## Calculated minimum direct gaps for crystals of space group I-42m

The table below gives the minimum direct gaps of 9 crystals of space group I-42m, calculated with WC in SIESTA 5.4.2. These calculations start from structures that had already been relaxed with PBEsol. The mean atomic mass is not a result of the calculations. It follows directly from the formula.

| crystal | minimum direct gap (eV) | mean atomic mass (u) |
|---|---|---|
| LaScAl2O6 | 3.10 | 33.38 |
| SrAl2SnO6 | 0.89 | 35.63 |
| BaCaTi2O6 | 1.99 | 36.91 |
| LaYAl2O6 | 3.62 | 37.78 |
| SrTi2PbO6 | 1.96 | 48.65 |
| HfAl2PbO6 | 3.33 | 53.56 |
| SrZr2PbO6 | 3.35 | 57.33 |
| BaSrHf2O6 | 3.86 | 67.79 |
| SrHf2PbO6 | 3.41 | 74.78 |

In most cases, a crystal whose mean atomic mass is higher also has a larger minimum direct gap. For SrTi2PbO6 and LaScAl2O6, the relation is reversed. The mean atomic mass of SrTi2PbO6 is higher (48.65 u against 33.38 u), but its minimum direct gap is smaller (1.96 eV against 3.10 eV).

A further case is HfAl2PbO6 compared with LaYAl2O6. Although HfAl2PbO6 has the higher mean atomic mass (53.56 u versus 37.78 u), its minimum direct gap is smaller, at 3.33 eV versus 3.62 eV. Consider SrTi2PbO6 1.96 eV, SrZr2PbO6 3.35 eV, SrHf2PbO6 3.41 eV. Here a single element moves down its group, and each step gives a higher value of the minimum direct gap. The mean minimum direct gap is 3.53 eV among the 3 crystals that contain hafnium and 2.48 eV among those that do not. The minimum direct gap is largest for BaSrHf2O6 and smallest for SrAl2SnO6, with values of 3.86 eV and 0.89 eV.